# Crystals that contain phosphorus: density of states near the Fermi level, degree of spin polarisation near the Fermi level and net spin moment per atom

Calculated values of density of states near the Fermi level, degree of spin polarisation near the Fermi level and net spin moment per atom for 9 crystals that contain phosphorus are collected in the table. The calculations used r2SCAN in the unnamed plane-wave code. All structures come from an earlier relaxation with PBE, a different method. The column of mean atomic mass follows from the formula alone.

```
crystal	structure	DOS within 0.2 eV of the Fermi level (states/eV per atom)	degree of spin polarisation (%)	mean atomic mass (u)	net moment per atom (μB)
GdYP2	R-3m	0.1	36.6	77	1.7
Mn3Pt3SbP2	P-6	0.3	32.8	104	1.3
Mn3Ni3BiP2	P-6	0.4	3.0	68	1.2
Mn3Ni3SbP2	P-6	0.6	15.2	58	1.2
Mn3Ni3AsP2	P-6	0.6	18.5	53	1.1
Mn3Ni3GeP2	P-6	0.5	2.9	53	1.1
MnNiP	P-62m	0.6	22.7	48	1.1
Ba2VPO6	P4/mmm	0.2	78.9	45	0.2
Ni3Ru3P4	Pmm2	0.4	17.7	60	0.1
```

With 1.7 μB, GdYP2 has the largest net spin moment per atom in the table, while Ni3Ru3P4 has the smallest, 0.1 μB. Crystals with a larger net spin moment per atom mostly have a higher mean atomic mass as well, though not without exceptions. Against the trend, the mean atomic mass of MnNiP (48 u) is lower than that of Ni3Ru3P4 (60 u), even though the net spin moment per atom of MnNiP is larger, 1.1 μB against 0.1 μB. The 6 crystals that contain manganese have a mean net spin moment per atom of 1.2 μB, the others one of 0.7 μB.